**Results for point defects in crystals that contain nickel: maximum atomic spin moment and density of states near the Fermi level**

This entry records the maximum atomic spin moment and density of states near the Fermi level of 6 point defects in crystals that contain nickel. The values came from WC calculations run in Quantum ESPRESSO 7.5. Before these runs, the structures had been relaxed using PBEsol.

| crystal | crystal structure | defect | max. spin moment of an atom (μB) | DOS within 0.4 eV of the Fermi level (states/eV per atom) |
|---|---|---|---|---|
| Fe2Ni3Pt3 | P4mm | 16.7% Au | 3.09 | 0.945 |
| Fe3CoNi8 | Pmmm | 12.5% Al | 2.84 | 0.904 |
| Fe3Co2Ni7 | Pmm2 | 14.3% Pt | 2.90 | 0.815 |
| Ni | fcc | Zn-doped, cell of 27 atoms | 0.70 | 1.434 |
| FeNi3 | Cmmm | 16.7% Cu | 2.71 | 0.975 |
| FeCo2Ni | P4/mmm | 25% Al | 2.56 | 1.000 |

The largest maximum atomic spin moment in the table was found for Fe2Ni3Pt3 with 16.7% Au, at 3.09 μB. The smallest maximum atomic spin moment was that of Zn-doped Ni, at 0.70 μB. Crystals with a larger maximum atomic spin moment mostly had a lower density of states near the Fermi level. Against this tendency, the density of states near the Fermi level of Fe2Ni3Pt3 with 16.7% Au (0.945 states/eV per atom) was higher than that of Fe3CoNi8 with 12.5% Al (0.904 states/eV per atom), even though Fe2Ni3Pt3 with 16.7% Au had the larger maximum atomic spin moment (3.09 μB against 2.84 μB).